**Table of crystals that contain gadolinium with density of states near the Fermi level and net spin moment per atom**

Below are 15 crystals that contain gadolinium. The columns give their density of states near the Fermi level and net spin moment per atom. These values come from PBEsol calculations in PySCF.

```
crystal              DOS within 0.2 eV of the Fermi level (states/eV per atom)  net moment per atom (μB)
GdN (rock salt)                                                           0.05                       3.5
GdP (rock salt)                                                           0.13                       3.5
GdAs (rock salt)                                                          0.13                       3.5
GdAs (NiAs type)                                                          0.17                       3.5
GdAgGe (P-62m)                                                            0.18                       2.4
GdO (zinc blende)                                                         0.30                       4.0
GdS (rock salt)                                                           0.40                       3.6
GdPt2 (cubic Laves)                                                       0.44                       0.0
GdCo3B2 (P6/mmm)                                                          0.56                       1.2
GdZn2 (cubic Laves)                                                       0.59                       0.0
GdCd (CsCl type)                                                          0.60                       3.9
GdS (zinc blende)                                                         0.64                       3.7
GdPt3 (Cu3Au type)                                                        0.66                       1.8
GdCu (CsCl type)                                                          0.98                       3.8
GdFe2 (cubic Laves)                                                       1.15                       1.1
```

GdFe2 has the highest density of states near the Fermi level in the table, at 1.15 states/eV per atom. GdN has the lowest, at 0.05 states/eV per atom. No clear link between the net spin moment per atom and the density of states near the Fermi level appears in this table.